I calculated the outward shift of the neighbours, maximum shift of a host atom and maximum gap near the Fermi level of 8 point defects in crystals that contain phosphorus with r2SCAN, using the unnamed code, and collected the results in the following table.

| crystal | crystal structure | defect | mean outward shift of neighbours (Å) | max. shift of a host atom (Å) | max. gap near the Fermi level (eV) |
|---|---|---|---|---|---|
| Al5Ga2InAs2P6 | P1 | As-on-P antisite (site 6 of 6), cell of 32 atoms | 0.057 | 0.061 | 1.84 |
| In6SbAsP4 | C222 | In vacancy (next to 4 P), cell of 23 atoms | −0.078 | 0.119 | 0.48 |
| In6As5P | Cm | In vacancy (site 5 of 6), cell of 35 atoms | −0.292 | 0.324 | 0.33 |
| Ga2In2AsP3 | Cmm2 | P vacancy (site 2 of 2), cell of 31 atoms | −0.118 | 0.499 | 0.50 |
| GaAlP2 | R3m | Al vacancy, cell of 27 atoms | 0.023 | 0.538 | 0.65 |
| AlIn5SbAs3P2 | P1 | P vacancy (next to 4 In), cell of 35 atoms | −0.254 | 0.677 | 0.34 |
| SnPS3 | Pc | S vacancy (site 1 of 6), cell of 39 atoms | −0.206 | 1.117 | 2.29 |
| Ba2GaSnP | P2_1/m | Ga vacancy, cell of 29 atoms | −1.906 | 1.909 | 0.21 |

The largest outward shift of the neighbours in the table was found for the As-on-P antisite in Al5Ga2InAs2P6, at 0.057 Å, while the smallest outward shift of the neighbours was that of the Ga vacancy in Ba2GaSnP, at −1.906 Å. When the crystals were compared, those with a larger outward shift of the neighbours mostly also had a larger maximum gap near the Fermi level. The trend was broken by the In vacancy in In6SbAsP4 and the S vacancy in SnPS3: although the outward shift of the neighbours of the In vacancy in In6SbAsP4 (−0.078 Å) was larger than that of the S vacancy in SnPS3 (−0.206 Å), its maximum gap near the Fermi level (0.48 eV) was smaller than that of the S vacancy in SnPS3 (2.29 eV). The mean outward shift of the neighbours was −0.137 Å for the 5 crystals that contain indium and −0.696 Å for the remaining ones.